Memo on densities of states near the Fermi level of crystals that contain ruthenium

I ran rev-vdW-DF2 calculations in CP2K 2026.2 for 13 crystals that contain ruthenium and collected their densities of states near the Fermi level in the table below. Structural relaxation was done separately, with r2SCAN, before the calculations reported here. Unlike the calculated columns, the mean atomic mass needs nothing beyond the formula.

| crystal | mean atomic mass (u) | DOS within 0.2 eV of the Fermi level (states/eV per atom) |
|---|---|---|
| Al4CuRu (I422) | 45.42 | 0.491 |
| TiAl6Ru3 (Amm2) | 51.30 | 0.420 |
| Zr2RuN3 (P-3m1) | 54.26 | 0.357 |
| ZrRu3N4 (Cmmm) | 56.31 | 0.951 |
| Ru3MoSi2 (P4/mmm) | 75.89 | 0.396 |
| AlRu5 (P-62m) | 88.72 | 1.240 |
| RuMo3 (P2_1/m) | 97.23 | 0.948 |
| Ru9Mo (P-6m2) | 100.56 | 0.858 |
| IrRu3 (Pmm2) | 123.86 | 0.805 |
| TaNb2Ru2W (P4mm) | 125.46 | 0.850 |
| TaRu2 (P6_422) | 127.70 | 1.220 |
| TaRu (P4/mmm) | 141.01 | 0.991 |
| TaRu (CsCl type) | 141.01 | 1.488 |

No crystal in the table exceeds TaRu (CsCl type) in density of states near the Fermi level (1.488 states/eV per atom), and none falls below Zr2RuN3 (0.357 states/eV per atom). In general, a higher density of states near the Fermi level goes with a higher mean atomic mass in this set, with some exceptions. An example against the trend: ZrRu3N4 has a higher density of states near the Fermi level than IrRu3, 0.951 states/eV per atom compared with 0.805 states/eV per atom, and still a lower mean atomic mass, 56.31 u compared with 123.86 u. AlRu5 and TaRu2 differ little in density of states near the Fermi level (1.240 states/eV per atom versus 1.220 states/eV per atom) and clearly in mean atomic mass (88.72 u versus 127.70 u). Mean density of states near the Fermi level: 1.137 states/eV per atom for the 4 crystals that contain tantalum, 0.718 states/eV per atom for the others.